Minimum direct gap, effective hole mass and formation energy, calculated with r2SCAN in VASP, for 9 crystals that contain carbon. Values are below.

```
crystal           minimum direct gap (eV)  hole mass (mₑ)  formation energy (eV/atom)
CaCO3 (R-3c)                         5.83           2.666                     −2.4595
Si7GeC8 (R3m)                        3.20           0.592                     −0.2687
ZrSi3C4 (Amm2)                       1.97           1.263                     −0.1185
HfSi3C4 (Amm2)                       1.95           1.430                     −0.1659
Hf2Si3C5 (P3m1)                      1.67           2.044                     −0.2371
B2SeC (I-42d)                        1.06           0.332                      0.0215
ZrSi5Ge2C4 (R3)                      1.05           0.413                     −0.0134
ZrSiC2 (Pm)                          0.88           0.559                     −0.2474
LiInC (P6_3/mmc)                     0.35           0.097                      0.5888
```

Formation energy runs from −2.4595 eV/atom for CaCO3 up to 0.5888 eV/atom for LiInC. Effective hole mass and formation energy tend to move in opposite directions here. There are exceptions. Compare ZrSi3C4 and ZrSiC2. ZrSi3C4 has the larger effective hole mass, 1.263 mₑ against 0.559 mₑ. But its formation energy is higher, −0.1185 eV/atom against −0.2474 eV/atom.